Here you will find calculated values of the density and volume per atom for 6 crystals that contain potassium. The calculations were done with PBE in VASP. Please keep in mind that the mean atomic mass follows from the formula alone and did not come out of the calculations.

```
crystal    structure  density (g/cm³)  mean atomic mass (u)  volume per atom (Å³)
KZn        CsCl type              2.3                  52.2                  37.2
KV             Fd-3m              2.3                  45.0                  32.2
K2SiB2        P6/mmm              2.2                  25.6                  19.2
K4Cl3          P-6m2              1.3                  37.5                  48.1
K2F      cubic Laves              1.3                  32.4                  42.6
K2H             Cmmm              0.9                  26.4                  51.4
```

Crystals with a higher density mostly have a smaller volume per atom, though not in every case. Not every pair follows the trend. KZn, whose density is higher than that of K2SiB2 (2.3 g/cm³ versus 2.2 g/cm³), has a volume per atom of 37.2 Å³, which is larger than the 19.2 Å³ found for K2SiB2.

The higher density of KZn comes from the mass of its atoms. They weigh 52.2 u on average, compared with 25.6 u for K2SiB2, which more than makes up for the larger volume per atom. The largest volume per atom in the table belongs to K2H, at 51.4 Å³. The smallest belongs to K2SiB2, at 19.2 Å³.